For 11 crystals that contain silver, elastic constant C33 and elastic constant C44 were calculated with PET-OMAD-S in UPET and are tabulated below.

```
crystal     structure  C33 (GPa)  C44 (GPa)
SrAg4SbAs         R3m      81.41       11.4
InAg           P6/mmm     101.63       16.5
ZrCuAgHgS4        I-4      78.69       17.6
AgBiS2           R-3m      79.91       17.9
LiAg2       CdI2 type     121.54       23.2
AgSbSeS           R3m      77.65       23.8
CuAg5Sn6          R-3     114.16       26.7
CuAgPdSb         P3m1     160.75       37.8
Ag2O        CdI2 type     215.04       47.5
AlCuAg2        P4/mmm     136.65       57.9
TiAgSi2        P4/nmm     177.94       75.4
```

Where the elastic constant C33 is higher, the elastic constant C44 is usually higher too. InAg and AgSbSeS run against this trend. The elastic constant C33 of InAg is higher (101.63 GPa against 77.65 GPa), but its elastic constant C44 is lower (16.5 GPa against 23.8 GPa).

SrAg4SbAs and ZrCuAgHgS4 also deviate, since SrAg4SbAs has the higher elastic constant C33 (81.41 GPa vs. 78.69 GPa) but the lower elastic constant C44 (11.4 GPa vs. 17.6 GPa). TiAgSi2 has the highest elastic constant C44 (75.4 GPa), SrAg4SbAs the lowest (11.4 GPa).